# Table of maximum atomic spin moment and density of states near the Fermi level for crystals that contain scandium

I ran PBEsol calculations in GPAW 26.7.0 for 12 crystals that contain scandium, and the table collects the resulting maximum atomic spin moment and density of states near the Fermi level. The average atomic mass is just a consequence of the composition, so it is not an output of the calculations.

```
crystal,max. spin moment of an atom (μB),mean atomic mass (u),DOS within 0.2 eV of the Fermi level (states/eV per atom)
ScNi3 (Cu3Au type),0.2,55.26,0.953
Sc2CoNiO6 (P4mm),0.5,30.35,0.345
ScVHg (I4mm),0.6,98.83,0.943
Sc3FeC4 (Immm),0.6,29.84,0.372
ScTiAl2O6 (R3),0.7,24.28,0.510
ScInCo6N2 (P4/mmm),0.9,54.14,0.634
ScV3As5 (P-62m),1.0,63.60,0.809
ScCrGe2 (Cmcm),1.5,60.55,0.784
ScFe2 (cubic Laves),1.6,52.22,0.726
ScFe2BiO6 (C2/m),1.8,46.16,0.545
ScCr2CuSe6 (R3),2.4,68.63,0.439
Sc2CoSnO6 (P-6m2),2.6,36.35,0.238
```

If you compare densities of states near the Fermi level and mean atomic masses, the crystals with the higher densities of states near the Fermi level mostly also have the higher mean atomic masses. ScFe2 goes against this. Its density of states near the Fermi level is higher than that of ScCr2CuSe6 (0.726 states/eV per atom against 0.439 states/eV per atom), yet its mean atomic mass is lower (52.22 u against 68.63 u). Another exception shows up when ScTiAl2O6 is compared with Sc2CoSnO6. The density of states near the Fermi level of ScTiAl2O6 is higher, 0.510 states/eV per atom against 0.238 states/eV per atom, yet its mean atomic mass is lower: 24.28 u for ScTiAl2O6 and 36.35 u for Sc2CoSnO6. If you take only the 4 crystals that contain oxygen, their mean density of states near the Fermi level is 0.409 states/eV per atom. For the others it is 0.708 states/eV per atom.